Calculated values of minimum direct gaps for 18 crystals that contain oxygen are collected in the table. The calculations used PBE in Quantum ESPRESSO 7.5. Mean atomic masses are taken from the formula and are not results of the calculations.

| crystal | structure | minimum direct gap (eV) | mean atomic mass (u) |
|---|---|---|---|
| K2Si2Ge2O7 | P-3m1 | 3.80 | 30 |
| Ti2Si2SN4O | Cm | 2.12 | 26 |
| MgZnMo2O8 | P2 | 2.38 | 34 |
| ZnGeO3 | R3c | 1.39 | 37 |
| BiClO | P4/nmm | 3.02 | 87 |
| SrHfO3 | R3m | 4.12 | 63 |
| CO2 | Cc | 7.25 | 15 |
| Ba4SrO5 | I4/mmm | 2.25 | 72 |
| WO3 | Pbca | 1.35 | 58 |
| Rb2MoO4 | C2/m | 4.49 | 47 |
| K2NbBiO6 | Fm-3m | 0.22 | 48 |
| Hf3GeO8 | P-43m | 4.48 | 61 |
| MgGa2O4 | R3m | 2.37 | 33 |
| Ti2Sn3O10 | P-42_1m | 1.49 | 41 |
| La2LuScO6 | P3m1 | 3.70 | 59 |
| VGaO4 | I-4m2 | 0.88 | 31 |
| BaSrO2 | R-3m | 2.68 | 64 |
| RbSrLaWO6 | F-43m | 2.63 | 59 |

Across the table, the minimum direct gap and the mean atomic mass vary without a clear connection. With 7.25 eV, CO2 has the largest minimum direct gap in the table, while K2NbBiO6 has the smallest, 0.22 eV.